Using UPET at the PET-OMat-S+D3(BJ) level, the transverse speed of sound, mean nearest-neighbour distance and longitudinal speed of sound were worked out for 14 crystals that contain vanadium, as the table shows.

```
crystal	structure	transverse speed of sound (km/s)	mean nearest-neighbour distance (Å)	longitudinal speed of sound (km/s)
V2WMoO10	P-4	2.7	1.747	3.78
Y2VAlO7	Cm	3.2	1.838	6.60
Ti3VO8	Cm	3.9	1.848	8.24
MgVO3	Cmcm	3.3	1.849	7.34
ZrTi2VO8	Cm	3.4	1.876	7.50
Ti2TaVO8	Cm	3.5	1.882	7.16
Ti2NbVO8	Cm	3.8	1.885	7.83
Y2VInO7	Cm	2.5	1.928	5.53
Hf3VO8	Cm	2.7	1.943	5.64
V2Cd2O7	Fd-3m	3.9	1.961	7.09
HfVO4	P2_1	3.7	2.011	6.42
Sr2VGaO6	Fm-3m	4.2	2.072	7.30
LuVS4	I4_1/amd	2.3	2.228	4.72
VRuSb	half-Heusler	2.3	2.588	5.07
```

MgVO3 and Sr2VGaO6 had nearly the same longitudinal speed of sound, 7.34 km/s and 7.30 km/s, but clearly different transverse speeds of sound: 3.3 km/s and 4.2 km/s. Crystals with a higher longitudinal speed of sound mostly had a higher transverse speed of sound as well. A counterexample came from ZrTi2VO8 and V2Cd2O7: with 7.50 km/s the longitudinal speed of sound of ZrTi2VO8 was higher than the 7.09 km/s of V2Cd2O7, but its transverse speed of sound of 3.4 km/s was lower than 3.9 km/s. Averaged over the 4 crystals that contain titanium, the transverse speed of sound came to 3.6 km/s. For the others it was 3.1 km/s.